# Density and lattice parameter a for a set of crystals of space group P3_121

The table below lists the density and lattice parameter a of 13 crystals of space group P3_121, calculated with PBEsol in GPAW 26.7.0.

| crystal | density (g/cm³) | a (Å) |
|---|---|---|
| CdSe | 6.5 | 4.16 |
| SiSe2 | 4.2 | 5.98 |
| GeO2 | 4.2 | 4.98 |
| HgTe | 9.1 | 4.51 |
| BaHgO2 | 7.9 | 6.02 |
| BaCoO2 | 5.9 | 5.72 |
| Te | 6.7 | 4.30 |
| CO2 | 3.4 | 4.02 |
| SnO2 | 5.1 | 5.24 |
| AlPO4 | 2.6 | 4.98 |
| HgSe | 9.2 | 4.25 |
| SiO2 | 2.6 | 4.95 |
| CdTe | 6.6 | 4.51 |

At 6.02 Å, the lattice parameter a of BaHgO2 is the largest listed here. The smallest value, 4.02 Å, is that of CO2. No clear connection between the lattice parameter a and the density can be seen among these crystals. A similar lattice parameter a does not mean a similar density here: SiSe2 and BaHgO2 have lattice parameters a of 5.98 Å and 6.02 Å, but densities of 4.2 g/cm³ and 7.9 g/cm³.